The table lists the mean nearest-neighbour distance and minimum direct gap of 13 films with (11-20) faces that contain arsenic, calculated with PBEsol in GPAW.

```
crystal          crystal structure    film  mean nearest-neighbour distance (Å)  minimum direct gap (eV)
CaCd2As2(11-20)              P-3m1   4.4 Å                               2.7027                    1.092
B3AsP2(11-20)                 P3m1   9.8 Å                               1.9441                    0.720
Tl3AsSe3(11-20)                R3m  14.7 Å                               2.6757                    0.809
In2AsP(11-20)                  R3m   8.4 Å                               2.5474                    1.061
In3As2P(11-20)                P3m1   6.4 Å                               2.5784                    0.770
AlCdAsSe(11-20)                R3m   4.1 Å                               2.4362                    2.245
GaInAs2(11-20)                P3m1   6.2 Å                               2.4962                    1.264
Ga3SbAs2(11-20)               P3m1   4.1 Å                               2.4512                    1.529
Al2BiAs(11-20)                 R3m   4.2 Å                               2.4907                    1.653
Ga2AsP(11-20)                  R3m   4.0 Å                               2.3459                    0.752
Al2GaAs3(11-20)               P3m1   4.0 Å                               2.4039                    1.867
AlBAs2(11-20)                  R3m   9.2 Å                               2.1499                    0.803
K2Be2AsP(11-20)              P-6m2   3.8 Å                               2.3870                    1.624
```

In terms of mean nearest-neighbour distance, CaCd2As2(11-20) (2.7027 Å) and B3AsP2(11-20) (1.9441 Å) mark the two ends of the range. For these crystals, mean nearest-neighbour distance and minimum direct gap vary largely independently of one another. With mean nearest-neighbour distance values of 2.4362 Å and 2.4512 Å, AlCdAsSe(11-20) and Ga3SbAs2(11-20) are close in this respect. Their minimum direct gap, however, is 2.245 eV and 1.529 eV respectively.